Crystals of the CsCl type and their density of states near the Fermi level and mean nearest-neighbour distance

For 16 crystals of the CsCl type, the density of states near the Fermi level and mean nearest-neighbour distance were calculated with AM05. The calculations were run in VASP 6.6.1, and the results are collected in the table below.

| crystal | DOS within 0.2 eV of the Fermi level (states/eV per atom) | mean nearest-neighbour distance (Å) |
|---|---|---|
| HfOs | 0.178 | 2.78 |
| TiOs | 0.213 | 2.65 |
| ZrOs | 0.237 | 2.81 |
| LiAu | 0.248 | 2.66 |
| TiRu | 0.253 | 2.63 |
| AlRh | 0.263 | 2.57 |
| LiAg | 0.300 | 2.70 |
| TiFe | 0.310 | 2.52 |
| AlCu | 0.322 | 2.56 |
| YCu | 0.587 | 2.97 |
| BaHg | 0.689 | 3.56 |
| FeCo | 0.755 | 2.42 |
| ScAg | 0.874 | 2.93 |
| CrSi | 1.188 | 2.46 |
| YMg | 1.264 | 3.26 |
| TiNi | 1.374 | 2.57 |

No clear trend connects the density of states near the Fermi level with the mean nearest-neighbour distance here. Among the 3 entries that contain osmium, the mean density of states near the Fermi level is 0.209 states/eV per atom. Among the other entries, it is 0.648 states/eV per atom.